Ionisation energy, minimum direct gap, surface energy and electron affinity of films with (010) faces that contain nitrogen

This table brings together 12 films with (010) faces that contain nitrogen and reports their ionisation energy, minimum direct gap, surface energy and electron affinity, which we compute with PBEsol in GPAW 26.7.0.

| crystal | crystal structure | film | ionisation energy (eV) | minimum direct gap (eV) | surface energy (J/m²) | electron affinity (eV) |
|---|---|---|---|---|---|---|
| CsCNO(010) | Pnma | 9.6 Å | 5.546 | 4.5 | 0.1 | 1.14 |
| Sr2CN2Cl2(010) | C2/m | 4.2 Å | 5.266 | 3.4 | 0.4 | 1.95 |
| Y4InN5(010) | Immm | 4.8 Å | 3.421 | 1.1 | 1.0 | 2.29 |
| Y2Sc2InN5(010) | Immm | 4.7 Å | 3.619 | 1.0 | 1.1 | 2.59 |
| Ti2N2O(010) | Cmc2_1 | 12.0 Å | 4.635 | 2.1 | 1.4 | 2.62 |
| YSc2In2N5(010) | Immm | 7.0 Å | 3.998 | 0.8 | 1.1 | 3.22 |
| TiSiN2O(010) | Cc | 5.8 Å | 5.291 | 2.0 | 1.6 | 3.33 |
| Si2N2O(010) | Cmc2_1 | 11.0 Å | 6.612 | 3.3 | 2.2 | 3.46 |
| GeSnN2(010) | Ima2 | 7.7 Å | 4.742 | 1.9 | 1.2 | 3.50 |
| Al5InN6(010) | C2/m | 8.9 Å | 4.503 | 0.3 | 3.3 | 4.24 |
| Ge2PNO(010) | Cc | 12.4 Å | 5.697 | 1.3 | 1.0 | 4.39 |
| Si2GeN4(010) | P2_1/m | 6.0 Å | 6.220 | 1.7 | 2.5 | 4.53 |

The table shows a tendency for the surface energy to increase along with the electron affinity. Compare Ge2PNO(010) with Ti2N2O(010): the electron affinity of Ge2PNO(010), 4.39 eV, exceeds that of Ti2N2O(010), 2.62 eV, yet the surface energy of Ge2PNO(010), 1.0 J/m², is lower than the 1.4 J/m² of Ti2N2O(010). At the top of the range in surface energy stands Al5InN6(010) with 3.3 J/m². At the bottom stands CsCNO(010) with 0.1 J/m².